# Table of density of states near the Fermi level, net spin moment per atom and work function: films that contain cobalt

Calculated values of density of states near the Fermi level, net spin moment per atom and work function follow for 10 films that contain cobalt. Method: LDA. Program: VASP. Relaxation of the structures was done first, with PBE.

| crystal | crystal structure | film | DOS within 0.2 eV of the Fermi level (states/eV per atom) | net moment per atom (μB) | work function (eV) |
|---|---|---|---|---|---|
| FeCo(110) | CsCl type | 12.1 Å | 0.828 | 2.21 | 5.1 |
| Fe2CoPt(010) | Immm | 4.3 Å | 1.138 | 2.00 | 5.4 |
| MnFe2CoNi2(001) | P2/m | 6.1 Å | 0.982 | 1.99 | 5.1 |
| FeCoPd2(110) | Pmmm | 8.7 Å | 1.113 | 1.38 | 5.3 |
| CoRh(11-20) | WC type | 8.0 Å | 1.760 | 1.23 | 4.8 |
| Co2Rh3Ir(100) | – | 13 Å, Co at the surface | 1.454 | 0.63 | 5.1 |
| FeCoNi2B2(110) | Fmm2 | 7.3 Å | 0.999 | 0.55 | 5.0 |
| AlCo(100) | – | 8 Å, Al at the surface | 1.097 | 0.24 | 4.6 |
| CaCo2As2(101) | I4/mmm | 3.7 Å | 0.759 | 0.00 | 4.7 |
| Ti2Al3Co(010) | – | 12 Å, Co at the surface | 0.997 | 0.00 | 4.1 |

A larger work function tends to go with a larger net spin moment per atom, though not in every case. One exception: FeCoPd2(110) has a larger work function than FeCo(110), 5.3 eV against 5.1 eV, but a smaller net spin moment per atom, 1.38 μB against 2.21 μB. Among the crystals, the 5 that contain iron average 1.63 μB in net spin moment per atom. The others average 0.42 μB.